## Density of states near the Fermi level, distance to the site's neighbours and substitution energy of point defects in crystals that contain titanium

None of the values below were measured. The density of states near the Fermi level, distance to the site's neighbours and substitution energy of these 13 point defects in crystals that contain titanium were calculated with PBEsol in VASP.

```
crystal    crystal structure                                                              defect  DOS within 0.4 eV of the Fermi level (states/eV per atom)  mean distance to neighbours (Å)  substitution energy (eV)
TiTa3C4               P4/mmm                                           V-doped, cell of 32 atoms                                                       0.33                           2.1761                     1.319
TiVCN                    R3m                                          Fe-doped, cell of 28 atoms                                                       0.48                           2.1136                     3.833
TiTaWN3                 P3m1                                           O-doped, cell of 24 atoms                                                       0.27                           2.2245                     0.090
TiCrP                  P-62m                                          Cu-doped, cell of 27 atoms                                                       0.57                           2.6242                     0.901
ZrTiVN3                 P3m1                                           P-doped, cell of 24 atoms                                                       0.47                           2.3412                     2.360
TiAl3Cu                 P3m1                                          Rh-doped, cell of 30 atoms                                                       0.58                           2.6683                    -1.687
TiTaSi4                 Amm2                                          Al-doped, cell of 30 atoms                                                       0.37                           2.5733                    -0.221
TiCrC2                  R-3m                                           W-doped, cell of 28 atoms                                                       0.49                           2.1012                    -0.331
TiNbCo4                F-43m                                          Sn-doped, cell of 24 atoms                                                       1.43                           2.8022                     0.269
TiSi                    Cmmm                                          Zr-doped, cell of 32 atoms                                                       0.59                           2.8037                     0.176
ZrHfTiN3                P3m1  Mo-doped, +3% biaxial strain in the (0001) plane, cell of 24 atoms                                                       0.36                           2.2466                     2.673
Ti2WMoSi4               Pmm2                                          Hf-doped, cell of 32 atoms                                                       0.45                           2.8063                     0.444
TiAl3                 I4/mmm                                          Hf-doped, cell of 36 atoms                                                       0.43                           2.8502                     0.123
```

Looking at substitution energy alone, Fe-doped TiVCN leads with 3.833 eV, and Rh-doped TiAl3Cu trails with -1.687 eV. As for distance to the site's neighbours and substitution energy, the table gives no sign that one tracks the other. Take Fe-doped TiVCN and W-doped TiCrC2. Their distances to the site's neighbours almost coincide at 2.1136 Å and 2.1012 Å, but their substitution energies, 3.833 eV and -0.331 eV, are clearly apart.